**Table of band gaps for a set of crystals that contain gallium**

Calculations with HSE06 in the unnamed code have now been completed for 8 crystals that contain gallium, and the table presents the resulting band gaps. Prior to these calculations, the crystal structures had been relaxed with PBE+D3(BJ). Unlike the other columns, the mean atomic mass was not calculated but derived from the formula.

| crystal | structure | band gap (eV) | mean atomic mass (u) |
|---|---|---|---|
| GaInSe2 | P-6m2 | 1.28 | 85.62 |
| GaInTe2 | P-6m2 | 0.72 | 109.94 |
| GaTlSeS | P-6m2 | 0.82 | 96.28 |
| GaAuSeS | P-6m2 | 0.00 | 94.43 |
| Ga2Au2Se3S | P3m1 | 0.00 | 100.29 |
| GaInS2 | P-6m2 | 1.91 | 62.17 |
| NaGaSeS | P-6m2 | 0.00 | 50.94 |
| AgGaS2 | P-6m2 | 0.00 | 60.43 |

For these crystals, band gap and mean atomic mass appear to vary independently of each other. A distinction can be drawn between the 3 crystals that contain indium, with a mean band gap of 1.30 eV, and the rest, with 0.16 eV. In the series GaInS2 1.91 eV, GaInSe2 1.28 eV, GaInTe2 0.72 eV, only one element changes, moving down a single group of the periodic table, and the band gap falls at each step.